Crystals of space group P4/mmm compared by mean nearest-neighbour distance, maximum zone-centre phonon frequency without LO shift, density and minimum optical phonon frequency

The following table gathers the mean nearest-neighbour distance, maximum zone-centre phonon frequency without LO shift, density and minimum optical phonon frequency of 10 crystals of space group P4/mmm. All values come from calculations with PET-OMat-S, carried out in UPET.

```
crystal   mean nearest-neighbour distance (Å)  max. phonon at Γ, no LO shift (cm⁻¹)  density (g/cm³)  min. optical phonon at Γ (cm⁻¹)
LuCd2Pt                                 2.914                                   150             11.8                            32.03
Mn2ZnAl                                 2.620                                   312              6.3                           162.00
SrPd2As2                                2.739                                   200              7.3                            93.13
TaIr                                    2.811                                   166             19.2                           117.87
LaYTi2O6                                2.124                                   679              5.8                          -200.55
Ga2Ag                                   2.618                                   219              7.3                            40.09
Ni3PtGe4                                2.598                                   201              9.8                            14.75
LaYGa2O6                                2.089                                   757              6.6                          -234.58
Mn3Zn2Tl                                2.689                                   210              8.7                            56.52
Ba2ZrVO6                                2.193                                   721              6.1                          -423.92
```

In most cases, a crystal with a higher maximum zone-centre phonon frequency without LO shift has a smaller mean nearest-neighbour distance, though this should be read as a tendency rather than a strict rule. Mn2ZnAl is one case that doesn't fit. Its maximum zone-centre phonon frequency without LO shift of 312 cm⁻¹ is higher than the 201 cm⁻¹ of Ni3PtGe4. Its mean nearest-neighbour distance of 2.620 Å is larger than the 2.598 Å of Ni3PtGe4. The maximum zone-centre phonon frequency without LO shift is highest for LaYGa2O6, where it reaches 757 cm⁻¹, and lowest for LuCd2Pt, where it comes to 150 cm⁻¹. If we separate out the 3 crystals that contain oxygen, their mean maximum zone-centre phonon frequency without LO shift comes to 719 cm⁻¹, compared with 208 cm⁻¹ for the others. A negative phonon frequency in this table is the conventional way of writing an imaginary one, so its presence indicates that the structure, as given, is not stable.